Calculations with PBEsol in VASP give the change in volume per atom and distance to the site's neighbours of the 19 point defects in crystals that contain cadmium listed below.

```
crystal     crystal structure                                                                defect  change in volume (%)  mean distance to neighbours (Å)
Cd3TeSeS                 P3m1                                                                 25% P                 −2.83                            2.554
In2Cd3SnO8                 Cm                                            Ga-doped, cell of 28 atoms                 −2.61                            2.324
CdSe                 wurtzite                                                                25% Nb                 −2.37                            2.547
Cd3HgTe3S                  Pm                                            As-doped, cell of 32 atoms                 −1.70                            2.567
CdSnAs2                 I-42d                                            Ga-doped, cell of 32 atoms                 −1.54                            2.469
CdHg2Te2Se               P3m1                                             S-doped, cell of 24 atoms                 −0.96                            2.613
Cd3HgSe4                 P3m1                                            Au-doped, cell of 32 atoms                 −0.86                            2.562
CdHgTeS                   R3m                                             P-doped, cell of 28 atoms                 −0.57                            2.474
SrCd                CsCl type                                                              6.25% In                 −0.14                            3.448
Mg2Cd2Te3S               Pmm2                                            Ga-doped, cell of 32 atoms                 −0.09                            2.726
MgCdTe2                  P3m1  Sb-doped, +1.6% biaxial strain in the (0001) plane, cell of 36 atoms                  0.03                            2.776
ZnIn4CdS8               I-4m2                                            Hf-doped, cell of 28 atoms                  0.06                            2.542
KCdSb                  P4/nmm                                            Ga-doped, cell of 24 atoms                  0.09                            2.857
MgCd2SeS2                  Cm  P-doped, −2.4% biaxial strain in the (11-20) plane, cell of 24 atoms                  0.25                            2.473
Cd2SeS                   P3m1                                                              12.5% As                  0.62                            2.583
Cd3SeS2                I4/mmm                                                                25% As                  1.54                            2.766
Mg2ZnCdS4                 R3m                                            Sb-doped, cell of 32 atoms                  2.50                            2.635
MgZn2CdO4                 R3m                                                                 25% P                  9.94                            2.507
MgZnCd2O4                  Pm                                                                25% As                 16.86                            2.523
```

SrCd with 6.25% In has the largest distance to the site's neighbours in the table, 3.448 Å, and Ga-doped In2Cd3SnO8 has the smallest, at 2.324 Å. For these crystals, the distance to the site's neighbours and the change in volume per atom appear unrelated.

For the distance to the site's neighbours, the mean is 2.451 Å over the 3 crystals that contain oxygen and 2.662 Å over all others. Nearly the same distance to the site's neighbours does not mean the same change in volume per atom, as P-doped MgCd2SeS2 (2.473 Å, 0.25 %) and MgZn2CdO4 with 25% P (2.507 Å, 9.94 %) show.